# Table of elastic constant C13, Young's modulus and transverse speed of sound for crystals of space group R-3m

The table lists elastic constant C13, Young's modulus and transverse speed of sound for 10 crystals of space group R-3m. I calculated every value with PBE+D3, running CP2K 2026.2.

| crystal | C13 (GPa) | Young's modulus (GPa) | transverse speed of sound (km/s) |
|---|---|---|---|
| Lu2BiAs | 50.36 | 107 | 2.06 |
| Sr2Zn4InTl | 26.31 | 38 | 1.46 |
| LiSbS2 | 25.38 | 76 | 2.80 |
| LiSbSe2 | 24.06 | 68 | 2.31 |
| LiSbTe2 | 22.22 | 58 | 2.02 |
| P2Se3 | 17.80 | 62 | 2.31 |
| LiAgH2 | 14.45 | 44 | 1.91 |
| CsRbCl2 | 9.06 | 16 | 1.49 |
| CsRbBr2 | 8.01 | 14 | 1.30 |
| CsRbH2 | 5.21 | 18 | 1.58 |

Looking at elastic constant C13, Lu2BiAs comes out highest at 50.36 GPa and CsRbH2 lowest at 5.21 GPa. There is a tendency for a higher elastic constant C13 to come with a higher Young's modulus. Sr2Zn4InTl and P2Se3 go the other way. The elastic constant C13 is 26.31 GPa for Sr2Zn4InTl and 17.80 GPa for P2Se3, so higher for Sr2Zn4InTl, but the Young's modulus of Sr2Zn4InTl is lower, 38 GPa against 62 GPa. A mean elastic constant C13 of 7.43 GPa holds for the 3 crystals that contain rubidium, compared with 25.80 GPa for the others. In the series LiSbS2 25.38 GPa, LiSbSe2 24.06 GPa, LiSbTe2 22.22 GPa, only one element changes, moving down its group, and the elastic constant C13 goes down every time.